**Band gap, density and volume per atom, calculated for crystals of space group P3m1 that contain sulfur**

This table holds calculated band gap, density and volume per atom for 14 crystals of space group P3m1 that contain sulfur. The method was revPBE, and the program was SIESTA. Unlike the other columns, mean atomic mass is taken from the formula, not calculated.

| crystal | band gap (eV) | density (g/cm³) | mean atomic mass (u) | volume per atom (Å³) |
|---|---|---|---|---|
| Hg3TeSeS | 0.00 | 7.220 | 140.1 | 32.22 |
| Cd4Pb2TeS5 | 1.03 | 5.139 | 96.0 | 31.02 |
| Hg6TeS5 | 0.00 | 7.050 | 124.3 | 29.28 |
| Zn2Cd4TeS5 | 0.44 | 4.619 | 72.4 | 26.01 |
| Mg6TeS5 | 1.42 | 2.329 | 36.1 | 25.77 |
| ZnHgS2 | 0.56 | 5.559 | 82.5 | 24.65 |
| CdZnS2 | 1.49 | 4.159 | 60.5 | 24.15 |
| MgZnS2 | 2.50 | 2.804 | 38.5 | 22.77 |
| Zn6TeS5 | 0.25 | 4.144 | 56.7 | 22.72 |
| Cd3SiS | 0.00 | 5.834 | 79.5 | 22.62 |
| Na2Li2SeS3 | 0.88 | 2.240 | 29.4 | 21.78 |
| ZnS | 2.16 | 3.815 | 48.7 | 21.21 |
| NaLiS2 | 1.18 | 1.860 | 23.5 | 20.99 |
| Cu6TeS5 | 0.00 | 4.706 | 55.8 | 19.68 |

Hg3TeSeS has the largest volume per atom in the table, 32.22 Å³. The smallest belongs to Cu6TeS5, with 19.68 Å³. As a rule, though not in every case, the crystals with a higher mean atomic mass also have a larger volume per atom. Cd3SiS and Mg6TeS5 go against this tendency. The mean atomic mass of Cd3SiS is 79.5 u and that of Mg6TeS5 is 36.1 u, but the volume per atom of Cd3SiS, 22.62 Å³, is smaller than that of Mg6TeS5, 25.77 Å³.